We calculated the degrees of spin polarisation near the Fermi level for 16 crystals of three elements with PBEsol in FLEUR MaX-R8.1, and the results are listed below. The crystal structures themselves come from an earlier relaxation with PBE, a separate method. You do not need a calculation for the mean atomic mass: it comes straight from the formula.

| crystal | structure | mean atomic mass (u) | degree of spin polarisation (%) |
|---|---|---|---|
| Fe5Co4Ni | P4/mmm | 57.4 | 66.4 |
| Fe2NiPt | C2/m | 91.4 | 58.4 |
| Fe2NiPt | P2/m | 91.4 | 56.2 |
| Fe3Ni3Si2 | Pmmm | 50.0 | 55.9 |
| FeCo2Pt2 | I4/mmm | 112.8 | 54.1 |
| Fe2TeSe | P-6m2 | 79.6 | 47.2 |
| Mn3FeSi4 | R3 | 41.6 | 44.4 |
| Zr2CrB2 | P4/mbm | 51.2 | 44.4 |
| NiCu2Ru | P4/mmm | 71.7 | 43.1 |
| LaMn2Ge2 | I4/mmm | 78.8 | 32.0 |
| FeNi3B2 | Fmm2 | 42.3 | 28.9 |
| FeCoB | Fmmm | 41.9 | 23.2 |
| CaMnBi2 | P4/nmm | 128.2 | 18.4 |
| Ti3Mn3Sn2 | P-6m2 | 68.2 | 16.8 |
| MnPd2Ru | Pmmm | 92.2 | 4.0 |
| Mn2BiSb | P-6m2 | 110.2 | 0.2 |

For this set of crystals, there is no clear link between the degree of spin polarisation near the Fermi level and the mean atomic mass. We can split the table into two groups: 6 crystals that contain manganese, with a mean degree of spin polarisation near the Fermi level of 19.3 %, and the rest, with a mean of 47.8 %.